# Calculated minimum direct gap and formation energy of crystals of three elements

All values in the table are calculated. They cover the minimum direct gap and formation energy of 8 crystals of three elements and come from PBEsol runs in the unnamed code.

| crystal | minimum direct gap (eV) | formation energy (eV/atom) |
|---|---|---|
| LaYO3 (R32) | 4.2 | -3.4909 |
| SrTa2O6 (P-31m) | 4.4 | -3.0583 |
| HfWO5 (Pmn2_1) | 1.1 | -2.6490 |
| ScAlN2 (Pmmn) | 0.8 | -1.6279 |
| LiCuO (Cmcm) | 1.2 | -1.0984 |
| BaNaP (P-62m) | 0.8 | -0.8122 |
| Ag3AsO4 (R3c) | 0.4 | -0.6059 |
| MgZn2N2 (P-3m1) | 0.3 | -0.2610 |

SrTa2O6 has the largest minimum direct gap in the table (4.4 eV), and MgZn2N2 the smallest minimum direct gap (0.3 eV). On the whole, the minimum direct gap is smaller where the formation energy is higher.

Compare SrTa2O6 and LaYO3: -3.0583 eV/atom against -3.4909 eV/atom for the formation energy, but 4.4 eV against 4.2 eV for the minimum direct gap, so the minimum direct gap of SrTa2O6 is larger despite its higher formation energy. Averaged over the 5 crystals that contain oxygen, the minimum direct gap is 2.3 eV. For the others it is 0.6 eV.